**Density and lattice parameter a of crystals of the Cu3Au type**

For 11 crystals of the Cu3Au type, the density and lattice parameter a were calculated at the PET-OMat-S level in UPET 0.3.1. The results are tabulated below. The mean atomic mass listed was obtained from the formula of each crystal.

| crystal | density (g/cm³) | a (Å) | mean atomic mass (u) |
|---|---|---|---|
| ZnPt3 | 17.8 | 3.93 | 162.7 |
| VAu3 | 15.2 | 4.12 | 160.5 |
| TaRh3 | 13.8 | 3.89 | 122.4 |
| Zr3Hf | 8.2 | 4.52 | 113.0 |
| Pd3Ge | 10.7 | 3.93 | 98.0 |
| Ni3Au | 12.3 | 3.69 | 93.3 |
| Nb3Ge | 8.4 | 4.11 | 87.8 |
| Ga3Rh | 8.4 | 3.95 | 78.0 |
| InNi3 | 9.3 | 3.73 | 72.7 |
| Ti3Co | 5.5 | 3.93 | 50.6 |
| YAl3 | 3.6 | 4.26 | 42.5 |

A higher density mostly went together with a higher mean atomic mass. InNi3 and Zr3Hf went against this trend. InNi3 had the higher density of the two (9.3 g/cm³ against 8.2 g/cm³), yet its mean atomic mass was lower: 72.7 u against 113.0 u. Volumes per atom were 23.02 Å³ for Zr3Hf and 13.00 Å³ for InNi3. Because density is mean atomic mass divided by volume per atom, this extra room made Zr3Hf the less dense crystal despite its heavier atoms. The highest density in the table belonged to ZnPt3, at 17.8 g/cm³, and the lowest to YAl3, at 3.6 g/cm³.